For 8 crystals of three elements, the table reports mean nearest-neighbour distance and density as obtained from calculations with PBE0-1/3. These calculations were carried out in the unnamed plane-wave code.

\begin{tabular}{lrrr}
\hline
crystal & structure & mean nearest-neighbour distance (Å) & density (g/cm³) \\
\hline
In5Sb3P2 & R3m & 2.6542 & 5.4 \\
InCuSe2 & I-42d & 2.4899 & 5.7 \\
Al5Sb3P2 & R3m & 2.4829 & 3.7 \\
Ga5Sb3P2 & R3m & 2.4716 & 5.1 \\
CuInS2 & I-42d & 2.3779 & 4.7 \\
Cu2SiS3 & Cmc2\_1 & 2.1697 & 3.9 \\
Mg2NiO3 & Immm & 2.0845 & 4.7 \\
Lu2Si2O7 & C2/m & 1.7272 & 6.2 \\
\hline
\end{tabular}

The density ranges from 3.7 g/cm³ for Al5Sb3P2 to 6.2 g/cm³ for Lu2Si2O7. No systematic trend links the density to the mean nearest-neighbour distance in this set. The series Al5Sb3P2 3.7 g/cm³, Ga5Sb3P2 5.1 g/cm³, In5Sb3P2 5.4 g/cm³ differs only in one element, taken from successive rows of one group. Along it, the density increases at each step.